We start from 15 crystals that contain cobalt. For each of them the table gives the Poisson's ratio, mean nearest-neighbour distance and longitudinal speed of sound, calculated at the EAM level with LAMMPS.

| crystal | structure | Poisson's ratio | mean nearest-neighbour distance (Å) | longitudinal speed of sound (km/s) |
|---|---|---|---|---|
| Al8CoNi7 | Pmmm | 0.306 | 2.4476 | 6.449 |
| Co3Ni3Pt | R3m | 0.343 | 2.4951 | 4.843 |
| Co5NiCu2 | P4/mmm | 0.322 | 2.4972 | 5.287 |
| Co7Cu | Cmm2 | 0.338 | 2.5010 | 5.520 |
| Co9Ni2Pt | P4/mmm | 0.346 | 2.5010 | 5.047 |
| FeCo3Ni | Cm | 0.344 | 2.5024 | 5.294 |
| FeCo2Ni | Cmmm | 0.343 | 2.5066 | 5.249 |
| Co5Pd | P-3m1 | 0.352 | 2.5066 | 5.313 |
| Co2NiPt | C2/m | 0.365 | 2.5108 | 4.530 |
| Co6NiAg | P-6m2 | 0.350 | 2.5253 | 5.130 |
| Fe2Co3Pt3 | P-4m2 | 0.377 | 2.5668 | 4.330 |
| CoCu2Ag | R3m | 0.382 | 2.5714 | 4.325 |
| Fe2Co3Cu2Pt7 | P4mm | 0.373 | 2.6085 | 4.245 |
| TiTaCo2 | P4/mmm | 0.359 | 2.6457 | 4.472 |
| CoPd3 | Cu3Au type | 0.361 | 2.7028 | 5.051 |

In most cases, the crystal with the higher longitudinal speed of sound has the lower Poisson's ratio. A counterexample is found in Co5Pd and Co3Ni3Pt: 5.313 km/s against 4.843 km/s in longitudinal speed of sound, so Co5Pd has the higher longitudinal speed of sound, but 0.352 against 0.343 in Poisson's ratio, so its Poisson's ratio is higher. Averaged over the 5 crystals that contain platinum, the longitudinal speed of sound is 4.599 km/s. For the remaining crystals the average is 5.209 km/s.